**Calculated maximum shift of a host atom and outward shift of the neighbours for point defects in crystals that contain oxygen**

Here are 9 point defects in crystals that contain oxygen. For each one we give the maximum shift of a host atom and outward shift of the neighbours, calculated with PET-OMat-S+D3(BJ) in UPET.

| crystal | crystal structure | defect | max. shift of a host atom (Å) | mean outward shift of neighbours (Å) |
|---|---|---|---|---|
| LaYO3 | P3m1 | La vacancy, +2% biaxial strain in the (0001) plane, cell of 29 atoms | 0.6 | 0.279 |
| Si4SN4O | Cm | N vacancy (site 2 of 2), cell of 29 atoms | 0.3 | -0.075 |
| TiSiO4 | F-43m | Si vacancy, cell of 23 atoms | 0.1 | -0.057 |
| MgZn3O4 | P3m1 | Mg vacancy, −2% biaxial strain in the (0001) plane, cell of 31 atoms | 0.2 | 0.149 |
| WMoO4 | P-6m2 | Mo-on-W antisite, cell of 24 atoms | 0.0 | 0.004 |
| AlInCdO4 | R3m | Al vacancy, cell of 27 atoms | 0.2 | 0.177 |
| BAsO4 | I-4 | B vacancy, cell of 29 atoms | 0.7 | -0.095 |
| CsAlO2 | Fd-3m | O vacancy, cell of 31 atoms | 0.2 | -0.180 |
| Ba2ZrTiO6 | Fm-3m | Ti vacancy, cell of 39 atoms | 0.1 | 0.107 |

The maximum shift of a host atom spans a range from 0.0 Å for the Mo-on-W antisite in WMoO4 to 0.7 Å for the B vacancy in BAsO4. Sort the crystals by the outward shift of the neighbours, and the maximum shift of a host atom shows no clear pattern.